**Crystals of space group R3 that contain oxygen and their calculated lattice parameter c and minimum optical phonon frequency**

Calculations with PET-MAD-S 1.6 in UPET supply the lattice parameter c and minimum optical phonon frequency of 8 crystals of space group R3 that contain oxygen, and these values make up the table below.

\begin{tabular}{lrr}
\hline
crystal & c (Å) & min. optical phonon at Γ (cm⁻¹) \\
\hline
Li2NbVO6 & 13.641 & 172.5 \\
V2CuHO6 & 14.216 & -1483.7 \\
MgCdGe2O6 & 14.258 & 137.4 \\
Mg2VBO6 & 14.267 & 211.7 \\
MgCdSn2O6 & 14.424 & 121.3 \\
MgCdPb2O6 & 14.612 & 98.8 \\
V2AgHO6 & 16.152 & -1497.7 \\
NaV2HO6 & 16.234 & -1512.4 \\
\hline
\end{tabular}

Of the crystals in the table, Mg2VBO6 has the highest minimum optical phonon frequency, at 211.7 cm⁻¹, and NaV2HO6 the lowest, at -1512.4 cm⁻¹. In most cases, the crystals whose minimum optical phonon frequency is higher are those whose lattice parameter c is smaller. Consider, as a counterexample, Mg2VBO6 and V2CuHO6. The minimum optical phonon frequency is 211.7 cm⁻¹ for Mg2VBO6 and -1483.7 cm⁻¹ for V2CuHO6, whereas the lattice parameter c is 14.267 Å and 14.216 Å, so the lattice parameter c of Mg2VBO6 is larger despite its higher minimum optical phonon frequency. Consider the series MgCdGe2O6 137.4 cm⁻¹, MgCdSn2O6 121.3 cm⁻¹, MgCdPb2O6 98.8 cm⁻¹. Only one element is exchanged, moving down a group, and the minimum optical phonon frequency decreases with every step.

The negative entries in the table are to be read as imaginary frequencies. A structure that shows such a frequency is not stable in the form considered.